Calculated minimum direct gap, ionisation energy and electron affinity of films with (11-20) faces

This table gives minimum direct gap, ionisation energy and electron affinity for 9 films with (11-20) faces. They were computed in VASP 6.6.1 at the HSE06 level. The crystal structures were relaxed beforehand with PBEsol.

\begin{tabular}{lrrrrr}
\hline
crystal & crystal structure & film & minimum direct gap (eV) & ionisation energy (eV) & electron affinity (eV) \\
\hline
Zn3Cd2Se2S3(11-20) & R3m & 8.0 Å & 3.08 & 6.65 & 3.6 \\
Mg5SeS4(11-20) & R3m & 6.0 Å & 3.91 & 6.64 & 2.8 \\
MgTe(11-20) & wurtzite & 6.8 Å & 3.52 & 6.35 & 2.9 \\
Al5SbAs4(11-20) & R3m & 4.1 Å & 2.58 & 5.98 & 3.5 \\
CdTe(11-20) & wurtzite & 9.2 Å & 2.48 & 5.89 & 3.4 \\
Al2PN(11-20) & R3m & 5.2 Å & 1.66 & 5.74 & 4.1 \\
Pb2TeSe(11-20) & R-3m & 4.4 Å & 1.95 & 5.07 & 3.2 \\
BiSb(11-20) & R3m & 8.9 Å & 0.62 & 4.54 & 4.2 \\
KScO2(11-20) & R-3m & 4.8 Å & 3.29 & 4.51 & 1.2 \\
\hline
\end{tabular}

Where the electron affinity is larger, the minimum direct gap is mostly smaller. The tendency does not hold for Zn3Cd2Se2S3(11-20) and Pb2TeSe(11-20). Although the electron affinity of Zn3Cd2Se2S3(11-20), 3.6 eV, is larger than that of Pb2TeSe(11-20), 3.2 eV, its minimum direct gap of 3.08 eV is larger than the 1.95 eV of Pb2TeSe(11-20). At 3.91 eV, the minimum direct gap of Mg5SeS4(11-20) is the largest in the table. The smallest is that of BiSb(11-20), at 0.62 eV.